**Computed electron affinity and mean nearest-neighbour distance, films that contain indium**

Entries: 14 films that contain indium. Columns: electron affinity and mean nearest-neighbour distance, as calculated with r2SCAN in the unnamed code.

| crystal | crystal structure | film | electron affinity (eV) | mean nearest-neighbour distance (Å) |
|---|---|---|---|---|
| YScInN3(11-20) | P3m1 | 10.1 Å | 2.5 | 2.176 |
| Sc2InN3(10-10) | P-3m1 | 11.1 Å | 3.3 | 2.126 |
| InAs(10-10) | wurtzite | 3.7 Å | 3.6 | 2.599 |
| InAg2BS4(100) | I-4 | 13.9 Å | 3.7 | 2.136 |
| YAlInN3(11-20) | P3m1 | 6.5 Å | 3.7 | 2.033 |
| In5P3N2(11-20) | R3m | 3.9 Å | 3.8 | 2.236 |
| Ga2In2Te5S(010) | Cm | 8.3 Å | 4.0 | 2.557 |
| AlGa2InSb4(11-20) | R3m | 11.0 Å | 4.0 | 2.670 |
| ScInO3(11-20) | R3c | 10.8 Å | 4.2 | 2.050 |
| GaIn3Te4(100) | I-42m | 4.1 Å | 4.3 | 2.896 |
| GaInSb2(11-20) | P3m1 | 6.8 Å | 4.4 | 2.693 |
| AlInSbN(11-20) | P3m1 | 7.7 Å | 4.6 | 2.098 |
| AlGaIn2P4(010) | Cm | 6.1 Å | 4.7 | 2.392 |
| GaInF6(11-20) | R-3 | 7.8 Å | 5.8 | 1.874 |

In this set, the electron affinity does not follow the mean nearest-neighbour distance in any clear way. Of all entries, GaIn3Te4(100) has the largest mean nearest-neighbour distance at 2.896 Å, while GaInF6(11-20) has the smallest at 1.874 Å.